**Crystals that contain rubidium compared by band gaps**

Here are 12 crystals that contain rubidium. Their band gaps were calculated with LDA in ABINIT. The crystal structures used here were relaxed with PBEsol first. The mean atomic mass column is taken from the formula, not calculated.

\begin{tabular}{lrr}
\hline
crystal & mean atomic mass (u) & band gap (eV) \\
\hline
Rb2KVF6 (Fm-3m) & 37 & 0.0 \\
RbK2TaO8 (I-4) & 39 & 3.0 \\
Rb3TaO8 (I-42m) & 47 & 3.0 \\
RbGeCl3 (P2\_1/m) & 53 & 3.5 \\
Rb2KBiF6 (Fm-3m) & 53 & 4.6 \\
CsRbSnCl6 (F-43m) & 61 & 2.3 \\
Rb2Sn2O3 (R-3m) & 65 & 1.0 \\
Rb2PtC2 (P-3m1) & 78 & 1.0 \\
Cs5RbCl6 (P-3m1) & 80 & 4.6 \\
RbKIBr (P4/mmm) & 83 & 3.8 \\
RbInTe2 (I4/mcm) & 114 & 0.9 \\
Cs5RbI6 (P-3m1) & 126 & 3.6 \\
\hline
\end{tabular}

I see no consistent link between the mean atomic mass and the band gap in these data.